Calculated formation energy and lattice parameter a for crystals of space group Fmmm that contain tungsten

The data set contains 11 crystals of space group Fmmm that contain tungsten. For each, the formation energy and lattice parameter a were calculated with PBE, using SIESTA.

| crystal | formation energy (eV/atom) | a (Å) |
|---|---|---|
| W2Mo3 | 0.00 | 3.17 |
| W2Mo | 0.00 | 3.18 |
| AgW6 | 0.19 | 3.19 |
| AlW2 | 0.02 | 3.19 |
| AgW2 | 0.43 | 3.20 |
| NbW2 | -0.05 | 3.21 |
| TaW2 | -0.07 | 3.22 |
| Nb3W2 | -0.03 | 3.24 |
| W2MoSi6 | -0.38 | 4.57 |
| NbW2Si6 | -0.39 | 4.60 |
| TaW2Si6 | -0.36 | 4.60 |

Averaged over the 3 crystals that contain silicon, the lattice parameter a is 4.59 Å, while the remaining crystals average 3.20 Å. In general, a higher formation energy is accompanied by a smaller lattice parameter a, with some exceptions. AgW2 and W2Mo3 run against the tendency: with a formation energy of 0.43 eV/atom against 0.00 eV/atom, AgW2 has the higher formation energy, whereas its lattice parameter a, 3.20 Å against 3.17 Å, is larger.